VASP was used with PBE to calculate band gaps. The calculations cover 11 crystals that contain strontium. The table below gives the results. The crystal structures were relaxed beforehand with r2SCAN. The mean atomic mass is fixed by the composition. The calculations play no part in it.

\begin{tabular}{lrr}
\hline
crystal & band gap (eV) & mean atomic mass (u) \\
\hline
SrPd2As2 (I4/mmm) & 0.0 & 90.06 \\
SrNbAl2O6 (I-42m) & 0.0 & 33.05 \\
RbKBa3Sr3 (Pm) & 0.0 & 99.93 \\
Sr2ZrNbO6 (P4/mmm) & 0.0 & 45.54 \\
Sr2NbBiO6 (P4/mmm) & 0.0 & 57.31 \\
Sr2HfTiO6 (Amm2) & 2.5 & 49.76 \\
SrZrAl2O6 (I-42m) & 2.8 & 32.88 \\
SrMgZrSnO6 (I-4) & 3.4 & 41.79 \\
BaSr2Hf3O9 (P-3m1) & 3.7 & 66.14 \\
Sr2TaGaO6 (I4/m) & 4.1 & 52.19 \\
SrWO4 (I4\_1/a) & 4.4 & 55.91 \\
\hline
\end{tabular}

SrNbAl2O6 and SrZrAl2O6 stand close together in mean atomic mass, at 33.05 u and 32.88 u. In band gap they are clearly apart, at 0.0 eV and 2.8 eV. No clear tendency links the mean atomic mass to the band gap in these data. Averaged over the 3 crystals that contain niobium, the band gap is 0.0 eV. Averaged over the others, it is 2.6 eV.